### Work function and density of states near the Fermi level, films with (110) faces that contain cobalt

7 films with (110) faces that contain cobalt with their work function and density of states near the Fermi level, calculated with HSE06 in the unnamed plane-wave code. Before these calculations, all structures were relaxed with PBEsol.

| crystal | crystal structure | film | work function (eV) | DOS within 0.2 eV of the Fermi level (states/eV per atom) |
|---|---|---|---|---|
| Mn2GaCo(110) | F-43m | 4.0 Å | 3.891 | 0.33 |
| Al2GaCo3(110) | P4/mmm | 6.0 Å | 4.696 | 0.37 |
| Al4GaCo5(110) | P4/mmm | 8.0 Å | 4.713 | 0.32 |
| Ta10CoNiMo8(110) | – | 9 Å, Ni at the surface | 4.772 | 0.56 |
| Ta5CoMo4(110) | – | 9 Å, Co at the surface | 4.789 | 0.61 |
| Ta10CoPtMo8(110) | – | 9 Å, Pt at the surface | 4.830 | 0.53 |
| Ta10CoRuW8(110) | – | 9 Å, Co at the surface | 4.853 | 0.61 |

For the 4 crystals that contain tantalum, the mean density of states near the Fermi level is 0.58 states/eV per atom, compared with 0.34 states/eV per atom for the rest. Mostly, a crystal with a larger work function also has a higher density of states near the Fermi level. An exception is Al4GaCo5(110): its work function is larger than that of Mn2GaCo(110) (4.713 eV against 3.891 eV), yet its density of states near the Fermi level is lower (0.32 states/eV per atom against 0.33 states/eV per atom).